# Table of band gaps for crystals of space group R3

For 17 crystals of space group R3 I calculated the band gaps with HSE06, using the unnamed code, and collected the results below. The geometries used here were relaxed with PBEsol first. Mean atomic mass comes from the formula alone, not from the calculations.

| crystal | band gap (eV) | mean atomic mass (u) |
|---|---|---|
| MgHfAl2O6 | 6.94 | 35.28 |
| MgSc2HfO6 | 6.41 | 38.87 |
| BaScAlB2O7 | 6.17 | 28.57 |
| LaAl2GaO6 | 5.72 | 35.86 |
| Al3InO6 | 5.47 | 29.18 |
| Al2GaInO6 | 4.97 | 33.45 |
| AlGa2InO6 | 4.40 | 37.72 |
| Ga3InO6 | 3.88 | 42.00 |
| Li4TaNb2BiO12 | 3.40 | 39.77 |
| Ti2CoNiO6 | 3.35 | 30.94 |
| ZnCdSn2O6 | 2.94 | 51.12 |
| Li2NbBiO6 | 2.85 | 41.18 |
| Mg2CdHg3O6 | 0.73 | 71.57 |
| Mn4Si3Ge | 0.00 | 47.08 |
| SrSiSb | 0.00 | 79.16 |
| Co4SiGe3 | 0.00 | 60.21 |
| Co4Si3Ge | 0.00 | 49.08 |

4 of the crystals contain silicon. Their band gap averages 0.00 eV, while the others come to 4.40 eV. On the whole, mean atomic mass goes down as band gap goes up: where the band gap is larger, the mean atomic mass tends to be lower.

This does not hold for MgSc2HfO6 and Ti2CoNiO6, though: the band gap of MgSc2HfO6 is larger (6.41 eV compared with 3.35 eV), yet its mean atomic mass is higher than that of Ti2CoNiO6 (38.87 u compared with 30.94 u). The same thing happens with MgHfAl2O6 and Al3InO6. With 6.94 eV, MgHfAl2O6 has the larger band gap (against 5.47 eV for Al3InO6), but its mean atomic mass is higher: 35.28 u against 29.18 u.

One caveat: these calculations say nothing about whether every crystal here can be made, and some are known only on paper.